Change in volume per atom and density of states near the Fermi level of point defects in crystals that contain germanium

The table below holds the change in volume per atom and density of states near the Fermi level for 7 point defects in crystals that contain germanium. All values are computed with LDA in CP2K.

<table>
<tr><th>crystal</th><th>crystal structure</th><th>defect</th><th>change in volume (%)</th><th>DOS within 0.4 eV of the Fermi level (states/eV per atom)</th></tr>
<tr><td>Si2GeSn</td><td>P3m1</td><td>25% In</td><td>5.190</td><td>0.166</td></tr>
<tr><td>SiGe2Pb</td><td>R3m</td><td>Bi-doped, cell of 28 atoms</td><td>0.973</td><td>0.158</td></tr>
<tr><td>Si2GeC</td><td>R3m</td><td>Mg-doped, cell of 28 atoms</td><td>-3.324</td><td>0.152</td></tr>
<tr><td>GeSn</td><td>Pm</td><td>6.25% P</td><td>-0.229</td><td>0.112</td></tr>
<tr><td>Si3Ge2Sn</td><td>P3m1</td><td>In-doped, cell of 24 atoms</td><td>-0.195</td><td>0.102</td></tr>
<tr><td>Ge5Sn3</td><td>P-43m</td><td>8.33% C</td><td>-4.922</td><td>0.075</td></tr>
<tr><td>Ge</td><td>diamond</td><td>Si-doped, cell of 32 atoms</td><td>-0.375</td><td>0.026</td></tr>
</table>

The change in volume per atom ranges from -4.922 % for Ge5Sn3 with 8.33% C up to 5.190 % for Si2GeSn with 25% In. Most crystals with a higher density of states near the Fermi level also come out with a larger change in volume per atom. Compare Mg-doped Si2GeC with In-doped Si3Ge2Sn. With 0.152 states/eV per atom against 0.102 states/eV per atom, Mg-doped Si2GeC has a higher density of states near the Fermi level, yet its change in volume per atom of -3.324 % is smaller than the -0.195 % of In-doped Si3Ge2Sn.